Crystals of space group P-3m1 compared by elastic constant C44 and bulk modulus

For this comparison I took 13 crystals of space group P-3m1 and calculated their elastic constant C44 and bulk modulus with MACE-MPA-0, using MACE 0.3.16. The mean atomic mass is not a result of the calculations. I read it off the formula.

| crystal | mean atomic mass (u) | C44 (GPa) | bulk modulus (GPa) |
|---|---|---|---|
| In2AuSb3 | 132 | 16.70 | 43.21 |
| Hf4Cr2BN | 105 | 35.74 | 97.70 |
| MnFeTe2 | 91 | 38.38 | 44.60 |
| Zn3Te2Se | 88 | 26.71 | 54.70 |
| Sn6SeS5 | 79 | 33.25 | 55.54 |
| CoCu5 | 63 | 42.90 | 136.95 |
| ZrNb2CN2 | 53 | 146.62 | 268.62 |
| GdScO3 | 50 | 84.34 | 149.37 |
| AlIn2N3 | 50 | 104.78 | 196.50 |
| ScInN2 | 47 | 92.32 | 168.50 |
| ZnCu2SnO4 | 47 | 17.07 | 113.73 |
| Zr2CN4 | 36 | 30.85 | 126.47 |
| YScMn2O6 | 34 | 99.32 | 156.20 |

ZrNb2CN2 has the highest bulk modulus here (268.62 GPa), while In2AuSb3 sits at the other end with 43.21 GPa. I see a general tendency for the elastic constant C44 to be higher when the bulk modulus is higher. It is a tendency, not a law. The tendency does not hold for ZnCu2SnO4 compared with MnFeTe2. Although the bulk modulus of ZnCu2SnO4 is higher (113.73 GPa against 44.60 GPa), its elastic constant C44, 17.07 GPa, is lower than the 38.38 GPa of MnFeTe2. I found another exception in Zr2CN4 and Hf4Cr2BN. Although Zr2CN4 has the higher bulk modulus of the two, 126.47 GPa versus 97.70 GPa, its elastic constant C44 is lower: 30.85 GPa against 35.74 GPa for Hf4Cr2BN. On average, the bulk modulus is 171.56 GPa for the 5 crystals that contain nitrogen and 94.29 GPa for the rest.